### Maximum atomic spin moment and gap between filled and empty levels of point defects in crystals that contain nitrogen

The table below lists the maximum atomic spin moment and gap between filled and empty levels of 8 point defects in crystals that contain nitrogen, all calculated with r2SCAN in the unnamed code. Structural relaxation had been carried out separately with PBEsol, prior to the calculations reported here.

```
crystal	crystal structure	defect	max. spin moment of an atom (μB)	gap between filled and empty levels (eV)
MgScGaSnN4	Pm	Si-doped, +3.6% biaxial strain in the (100) plane, cell of 32 atoms	0.23	0.591
Lu3InN4	C2/m	In vacancy, cell of 31 atoms	0.16	0.000
Mg3Al2N4	C2/c	Al vacancy, cell of 35 atoms	0.34	0.000
Si3N4	I-43d	N vacancy, cell of 55 atoms	0.05	0.000
SiGe5N8	Pm	Ge vacancy (site 3 of 5), cell of 27 atoms	0.69	0.000
Sc2Ga5InN8	P-42m	N interstitial, cell of 33 atoms	0.21	1.107
Al2GaInN4	Cm	Ga vacancy (site 1 of 2), cell of 31 atoms	0.54	0.000
Al2GaN3	P3m1	Al vacancy (site 1 of 4), cell of 47 atoms	0.55	0.497
```

Among these crystals, the Ge vacancy in SiGe5N8 has the largest maximum atomic spin moment, 0.69 μB, and the N vacancy in Si3N4 the smallest maximum atomic spin moment, 0.05 μB. No clear relation between the maximum atomic spin moment and the gap between filled and empty levels is apparent in this table. Splitting the table into the 3 crystals that contain aluminium and the rest gives mean values of maximum atomic spin moment of 0.48 μB and 0.27 μB, respectively.